Table of density, effective electron mass and mean nearest-neighbour distance for crystals that contain nickel

For 9 crystals that contain nickel, the density, effective electron mass and mean nearest-neighbour distance were calculated with PBE, using GPAW, and are summarised in the table. With PBE, volumes are usually found slightly larger than measured, so the densities are slightly too low. Calculations of this kind do not show whether all of these crystals can be made, and some of them exist only on paper.

```
crystal         structure  density (g/cm³)  electron mass (mₑ)  mean nearest-neighbour distance (Å)
HfNiSi       half-Heusler            9.057               0.646                               2.5091
ZrTiNi2Sn2          P-4m2            7.411               0.662                               2.6110
ZrNiGe       half-Heusler            7.242               0.683                               2.5496
Hf2NiPtSn2            R3m           11.493               0.773                               2.6673
TiNiSn       half-Heusler            7.133               0.786                               2.5729
Zr2NiPtSn2            R3m            9.033               0.843                               2.6780
Ti4Ni3PtSi4         P-43m            6.161               0.869                               2.4348
TiNiGe       half-Heusler            6.554               0.928                               2.4521
NiF2               rutile            4.626               2.140                               2.0295
```

The effective electron mass is largest for NiF2, with 2.140 mₑ, and smallest for HfNiSi, with 0.646 mₑ. Crystals with a higher density tend to have a smaller effective electron mass, though not without exceptions. The tendency does not hold for Hf2NiPtSn2 compared with ZrTiNi2Sn2. With density values of 11.493 g/cm³ and 7.411 g/cm³, their effective electron masses are 0.773 mₑ and 0.662 mₑ, so the effective electron mass of Hf2NiPtSn2 is larger.